Using GPAW at the r2SCAN level, we computed the maximum zone-centre phonon frequency without LO shift, minimum optical phonon frequency and volume per atom of 9 crystals of space group Fd-3m. The table collects these results.

| crystal | max. phonon at Γ, no LO shift (cm⁻¹) | min. optical phonon at Γ (cm⁻¹) | volume per atom (Å³) |
|---|---|---|---|
| LiPb | 201.2 | 76.5 | 25.29 |
| ZnCd | 119.4 | 78.0 | 18.36 |
| ZnAu | 138.2 | 93.1 | 16.12 |
| MgZn | 287.0 | 107.5 | 17.17 |
| LiCd | 329.7 | 114.7 | 18.53 |
| LiIn | 281.2 | 133.5 | 19.77 |
| LiZn | 405.9 | 141.9 | 14.25 |
| LiGa | 360.5 | 179.2 | 14.95 |
| LiAl | 363.6 | 274.0 | 16.06 |

Compare the minimum optical phonon frequency with the volume per atom: where the first is higher, the second is usually smaller. A counterexample is found in LiIn and ZnAu: 133.5 cm⁻¹ against 93.1 cm⁻¹ in minimum optical phonon frequency, so LiIn has the higher minimum optical phonon frequency, but 19.77 Å³ against 16.12 Å³ in volume per atom, so its volume per atom is larger.